The table below lists the volume per atom and density of states near the Fermi level of 15 crystals that contain niobium, calculated with SCAN in VASP 6.6.1.

| crystal | structure | volume per atom (Å³) | DOS within 0.2 eV of the Fermi level (states/eV per atom) |
|---|---|---|---|
| TaNbN2 | Imm2 | 10.9 | 0.05 |
| NbRuN2 | P4/mmm | 10.4 | 0.29 |
| TiNbAl6 | Cmmm | 15.7 | 0.30 |
| NbMoS3 | P2_1/m | 17.3 | 0.31 |
| TiNbGe4 | F222 | 15.9 | 0.32 |
| NbB2 | P6/mmm | 9.2 | 0.33 |
| NbAl5Ni4 | P4/mmm | 12.6 | 0.37 |
| Nb2SnC | P6_3/mmc | 15.7 | 0.40 |
| NbAs | NiAs type | 17.7 | 0.45 |
| NbAl5Co4 | P4/mmm | 12.2 | 0.47 |
| NbVSi | P3m1 | 15.8 | 0.52 |
| NbMo | Cmmm | 16.7 | 0.60 |
| NbMoC2 | Pmm2 | 11.0 | 0.62 |
| NbNiSi4 | F222 | 13.6 | 0.66 |
| NbC | WC type | 11.7 | 0.80 |

Within this set, the volume per atom does not vary in any consistent way with the density of states near the Fermi level.